Crystals of three elements: mean nearest-neighbour distance and transverse speed of sound

None of the numbers in this table were measured. They are the mean nearest-neighbour distance and transverse speed of sound of 13 crystals of three elements, computed with PBEsol in VASP 6.6.1. One column is different in kind: the mean atomic mass is simply worked out from the formula of each crystal.

| crystal | structure | mean nearest-neighbour distance (Å) | transverse speed of sound (km/s) | mean atomic mass (u) |
|---|---|---|---|---|
| CsNaI2 | P4/mmm | 3.608 | 1.2 | 102 |
| LaCdHg2 | Heusler | 3.159 | 1.4 | 163 |
| CsSnBr3 | cubic perovskite | 3.115 | 1.5 | 98 |
| PbGeO3 | C2/m | 1.940 | 1.5 | 66 |
| Cu2AgRh | P4/mmm | 2.579 | 2.0 | 84 |
| La4PTe3 | Pm-3m | 3.148 | 2.2 | 121 |
| SrPbS2 | P4/mmm | 2.965 | 2.3 | 90 |
| In5As2P3 | R3m | 2.564 | 2.4 | 82 |
| Y3GaN4 | P-43m | 2.111 | 2.5 | 49 |
| NaSbO2 | R-3m | 2.386 | 2.8 | 44 |
| PdPt3As8 | R-3 | 2.451 | 2.9 | 108 |
| Sc2Ni3S2 | R-3m | 2.297 | 3.1 | 47 |
| ZrSnO4 | P2_1/c | 2.072 | 3.8 | 46 |

Of all the crystals in the table, ZrSnO4 has the highest transverse speed of sound, at 3.8 km/s, and CsNaI2 has the lowest, at 1.2 km/s. As a rule of thumb, the mean nearest-neighbour distance runs against the transverse speed of sound here. A crystal whose transverse speed of sound is higher mostly has a mean nearest-neighbour distance that is smaller. The tendency does not hold everywhere. Compared with PbGeO3, PdPt3As8 has a higher transverse speed of sound (2.9 km/s against 1.5 km/s) but a larger mean nearest-neighbour distance (2.451 Å against 1.940 Å).